The table lists the formation energy and elastic constant C11 of 9 crystals of three elements. The values were calculated with PBEsol in VASP.

```
crystal  structure  formation energy (eV/atom)  C11 (GPa)
Li2CuI3      P-3m1                       -0.93      50.02
MgZnSe2       P3m1                       -0.92      82.49
Al3InN4     P4/mmm                       -0.84     494.50
Ti2RuC    P6_3/mmc                       -0.61     379.76
Mg2AuAs    Heusler                       -0.44     135.89
InCuPt2     P4/mmm                       -0.37     265.49
HfCrC2      P4/mmm                       -0.23     475.19
Li2CdSi    Heusler                       -0.16      52.10
Co2AgMo     P4/mmm                        0.41     326.85
```

Of the crystals in the table, Co2AgMo has the highest formation energy, at 0.41 eV/atom. Li2CuI3 has the lowest, at -0.93 eV/atom. The formation energy does not follow the elastic constant C11 in any clear way here.